**Computed maximum zone-centre phonon frequency without LO shift, formation energy and volume per atom of crystals of four elements**

I ran SevenNet-0 calculations in SevenNet 0.13.0 for 9 crystals of four elements, and the table gives their maximum zone-centre phonon frequency without LO shift, formation energy and volume per atom. The mean atomic mass column is derived from the formulas, not from the calculations.

| crystal | mean atomic mass (u) | max. phonon at Γ, no LO shift (cm⁻¹) | formation energy (eV/atom) | volume per atom (Å³) |
|---|---|---|---|---|
| SiGe2SnO8 (P2/m) | 35.00 | 829.79 | −1.8454 | 10.0 |
| ZrHfSnO6 (P3m1) | 53.82 | 563.04 | −2.7533 | 11.3 |
| TiRuPb2O6 (Pmm2) | 65.93 | 574.94 | −1.6554 | 12.8 |
| AlGaInSb3 (P3m1) | 96.13 | 276.40 | −0.1387 | 32.2 |
| Ti4TaCN4 (Imm2) | 44.05 | 591.05 | −1.5102 | 9.9 |
| CoNiRu2Si8 (R-3m) | 45.37 | 317.72 | −0.4060 | 14.2 |
| TiWSi2Ge2 (F222) | 72.19 | 299.29 | −0.3766 | 14.8 |
| LaNbInC (P6_3mc) | 89.66 | 474.00 | −0.3327 | 19.7 |
| Sr2ZrRuO6 (C2/m) | 46.35 | 742.95 | −2.5341 | 13.5 |

- In this set, AlGaInSb3 has the largest volume per atom and Ti4TaCN4 the smallest volume per atom, with values of 32.2 Å³ and 9.9 Å³.
- Crystals with a larger volume per atom mostly have a higher mean atomic mass as well.
- Against this trend, CoNiRu2Si8 has a mean atomic mass of 45.37 u, which is lower than the 53.82 u of ZrHfSnO6, although its volume per atom of 14.2 Å³ is larger than the 11.3 Å³ of ZrHfSnO6.
- Crystals that contain oxygen (4 of them) average 11.9 Å³ in volume per atom, while the others average 18.2 Å³.